**Crystals that contain barium: elastic constant C13, maximum zone-centre phonon frequency without LO shift and elastic constant C44**

The table lists the elastic constant C13, maximum zone-centre phonon frequency without LO shift and elastic constant C44 of 8 crystals that contain barium. All values were calculated with PBEsol in GPAW 26.7.0.

```
crystal            C13 (GPa)  max. phonon at Γ, no LO shift (cm⁻¹)  C44 (GPa)
BaAgBi (P6_3/mmc)       22.1                                129.63         24
Ba3GeSe4 (P4/mmm)       13.2                                192.26         14
K2BaS2 (P-3m1)          21.0                                199.86         17
BaHgAsF (P4/nmm)        36.5                                237.82         13
BaPd2P2 (I4/mmm)        78.9                                281.42         65
Ba3SeO2 (P-3m1)         41.5                                339.93         38
BaSi2 (P6/mmm)          32.5                                433.07         49
BaNaVF6 (P312)          41.6                                517.75         32
```

Where the maximum zone-centre phonon frequency without LO shift was higher, the elastic constant C13 was mostly higher too. Not every pair followed it. BaSi2 had a higher maximum zone-centre phonon frequency without LO shift than BaPd2P2 (433.07 cm⁻¹ against 281.42 cm⁻¹), but an elastic constant C13 of 32.5 GPa, which was lower than the 78.9 GPa of BaPd2P2. At the two ends of the range of maximum zone-centre phonon frequency without LO shift stood BaNaVF6 with 517.75 cm⁻¹ and BaAgBi with 129.63 cm⁻¹.